Computed values of density and minimum direct gap for crystals of space group R3m

The following table gives calculated values for the density and minimum direct gap of 10 crystals of space group R3m. All values come from rev-vdW-DF2 calculations performed in VASP 6.6.1.

```
crystal     density (g/cm³)  minimum direct gap (eV)
NbPb3PO8               7.45                    2.924
ScAlIn2N4              6.54                    1.570
YbGePI                 6.30                    1.369
YScIn2N4               6.77                    1.328
ZnPbSe2                6.53                    1.021
Sb2TeO2                6.65                    0.823
Ge2Sb2Te4S             5.91                    0.587
NaGaTe2                4.49                    0.448
GaIn3Se2S2             4.91                    0.329
Sb2Te2Se               6.27                    0.232
```

A higher density is usually accompanied by a larger minimum direct gap in this table. Not every pair follows the trend. Sb2TeO2, whose density is higher than that of YbGePI (6.65 g/cm³ versus 6.30 g/cm³), has a minimum direct gap of 0.823 eV, which is smaller than the 1.369 eV found for YbGePI. The same irregularity appears in the comparison of YScIn2N4 with ScAlIn2N4, where YScIn2N4 combines the higher density (6.77 g/cm³, against 6.54 g/cm³) with a minimum direct gap that is smaller (1.328 eV, against 1.570 eV). For YbGePI the density is 6.30 g/cm³ and for Sb2Te2Se it is 6.27 g/cm³, nearly the same value, but the minimum direct gap is 1.369 eV for the former and 0.232 eV for the latter.